## Results for crystals of four elements: effective hole mass, formation energy and minimum direct gap

The effective hole mass, formation energy and minimum direct gap given here for 15 crystals of four elements were obtained by calculation, with PBE as the method and VASP 6.6.1 as the code. Unlike the other columns, the mean atomic mass comes from the formula of each crystal rather than from the calculations.

| crystal | structure | hole mass (mₑ) | mean atomic mass (u) | formation energy (eV/atom) | minimum direct gap (eV) |
|---|---|---|---|---|---|
| SrZrAl2O6 | P-3m1 | 1.47 | 33 | -2.930 | 2.40 |
| ScTaSi2O8 | I-4m2 | 2.60 | 34 | -2.945 | 3.81 |
| Sc3AlInN5 | Imm2 | 0.46 | 35 | -1.236 | 1.18 |
| Sc2HfSiO7 | Cm | 3.16 | 37 | -3.305 | 4.57 |
| VGe2SbO6 | Amm2 | 1.31 | 41 | -1.484 | 1.67 |
| Li3TaTe4O12 | P1 | 2.62 | 45 | -1.599 | 3.18 |
| Sr2VBiO6 | I4/m | 0.34 | 53 | -2.286 | 0.87 |
| Ba2SrSn3O9 | P-3m1 | 1.02 | 57 | -2.171 | 0.75 |
| Rb2LiBiCl6 | P4/mmm | 2.08 | 60 | -1.540 | 1.54 |
| HfAg2WO6 | C2 | 1.50 | 67 | -1.916 | 1.40 |
| SrLuCuS3 | Cmcm | 0.62 | 70 | -1.661 | 1.51 |
| Li2AlGaTe4 | I-4 | 0.38 | 78 | -0.675 | 1.92 |
| Al3Ga2Sb4As | Imm2 | 0.09 | 78 | -0.193 | 0.46 |
| CaZnCdTe3 | P3m1 | 0.44 | 100 | -0.719 | 0.85 |
| Cs2Pb2I3Cl3 | Pmmm | 0.17 | 117 | -1.315 | 1.35 |

The largest minimum direct gap in this set belongs to Sc2HfSiO7 (4.57 eV), and the smallest minimum direct gap belongs to Al3Ga2Sb4As (0.46 eV). As a broad tendency, the crystals with a larger minimum direct gap are also the ones with a larger effective hole mass, though not in every case. Not every pair fits the tendency. The minimum direct gap of Li2AlGaTe4 (1.92 eV) is larger than that of Ba2SrSn3O9 (0.75 eV), but the effective hole mass of Li2AlGaTe4, 0.38 mₑ, is smaller than the 1.02 mₑ found for Ba2SrSn3O9. The 3 crystals that contain scandium have a mean minimum direct gap of 3.19 eV, while the remaining crystals average 1.49 eV. A similar minimum direct gap, 1.54 eV for Rb2LiBiCl6 and 1.51 eV for SrLuCuS3, does not lead to a similar effective hole mass here: the values are 2.08 mₑ and 0.62 mₑ.

These calculations leave open whether all the crystals can be made, since some of them have so far existed only on paper.